For 10 crystals that contain scandium, the table gives formation energy, Drude plasma energy and product of resistivity and mean free path. The values come from r2SCAN calculations run in the unnamed plane-wave code.

```
crystal   structure  formation energy (eV/atom)  Drude plasma energy (eV)  resistivity × mean free path (×10⁻¹⁶ Ω m²)
Sc2GeS         R-3m                     -1.5483                       2.9                                      34.390
Sc3CuO        Pm-3m                     -1.3947                       1.9                                      27.766
ScIrSi3        I4mm                     -0.6616                       4.1                                      19.595
Sc2AsTe        R-3m                     -1.5325                       3.8                                      18.202
Sc2AlSi2       Immm                     -0.7441                       4.3                                      14.586
Sc3AlO        Pm-3m                     -1.5898                       3.7                                      13.346
Sc2GaAg      P4/mmm                     -0.4980                       4.4                                      12.420
Sc2GaCu      P4/mmm                     -0.4943                       4.5                                      11.581
ScAg      CsCl type                     -0.2875                       5.4                                       9.927
ScPt      CsCl type                     -1.3218                       7.5                                       7.508
```

At the top of the range in product of resistivity and mean free path stands Sc2GeS with 34.390 ×10⁻¹⁶ Ω m². At the bottom stands ScPt with 7.508 ×10⁻¹⁶ Ω m². As a rule, the entries with a larger product of resistivity and mean free path are those with a lower Drude plasma energy. The trend does not hold for ScIrSi3 and Sc3AlO. Although the product of resistivity and mean free path of ScIrSi3 is larger (19.595 ×10⁻¹⁶ Ω m² versus 13.346 ×10⁻¹⁶ Ω m²), its Drude plasma energy is higher (4.1 eV versus 3.7 eV).